## Calculated volume per atom and elastic constant C12 of crystals that contain bismuth

The following table summarizes the volume per atom and elastic constant C12 of 9 crystals that contain bismuth, as calculated with UPET at the PET-OMat-S level. The mean atomic mass is included for reference and is derived from the chemical formula rather than from the calculations. It should be kept in mind that such calculations give no indication of whether every one of these crystals can be synthesized. Some are known only on paper.

```
crystal          structure  volume per atom (Å³)  C12 (GPa)  mean atomic mass (u)
Al3BiSb2             I-4m2                  31.3         16                  88.9
Sc2InBi3             P-6m2                  30.1         38                 138.6
AuSnBi                P3m1                  27.5         33                 174.9
Al4In2BiAs4P          P3m1                  26.2         36                  73.1
HfCoBi        half-Heusler                  19.8         58                 148.8
LiCo4Bi2P           P4/mmm                  19.7         63                  86.5
B3BiSbAs              P3m1                  17.8         47                  73.0
Ru4BiP                P4mm                  16.3        124                 107.4
MoBiN3                P4mm                  14.7         87                  69.4
```

A tendency for the elastic constant C12 to be lower in crystals whose volume per atom is larger can be seen in the table. Contrary to this tendency, Sc2InBi3 has a larger volume per atom than AuSnBi (30.1 Å³ against 27.5 Å³), while its elastic constant C12 is higher (38 GPa against 33 GPa).